Listed below are the calculated formation energy, volume per atom and density of 8 crystals of space group R3m that contain antimony. The calculations were done with PBEsol in the unnamed plane-wave code. The mean atomic mass in the table is not a result of the calculations. It follows directly from the chemical formula.

| crystal | formation energy (eV/atom) | volume per atom (Å³) | density (g/cm³) | mean atomic mass (u) |
|---|---|---|---|---|
| Al2SbP | -0.2681 | 24.543 | 3.5 | 51.67 |
| Al5In2Sb2As5 | -0.2469 | 25.904 | 4.5 | 70.19 |
| GaIn3SbP3 | -0.1579 | 26.065 | 5.0 | 78.61 |
| AlGaIn3Sb5 | -0.0739 | 32.288 | 5.4 | 105.00 |
| CaSbCN | -0.0392 | 22.562 | 3.5 | 46.96 |
| Al2GaBSbAs5 | 0.0091 | 22.450 | 4.7 | 63.09 |
| B5SbAs3P | 0.0314 | 13.979 | 5.1 | 43.16 |
| AlIn3Sb3N | 0.0492 | 27.010 | 5.8 | 93.84 |

Of all entries, AlGaIn3Sb5 shows the largest volume per atom, at 32.288 Å³, while B5SbAs3P shows the smallest volume per atom, at 13.979 Å³. Looking down the table, one sees that the volume per atom mostly follows the mean atomic mass: crystals with a higher mean atomic mass usually have a larger volume per atom.

The trend does not hold for Al2GaBSbAs5 and Al2SbP. Although Al2GaBSbAs5 has the higher mean atomic mass of the two (63.09 u against 51.67 u), its volume per atom is smaller than that of Al2SbP (22.450 Å³ against 24.543 Å³). Averaged over the 4 crystals that contain indium, the volume per atom is 27.817 Å³. For the others, the mean is 20.883 Å³.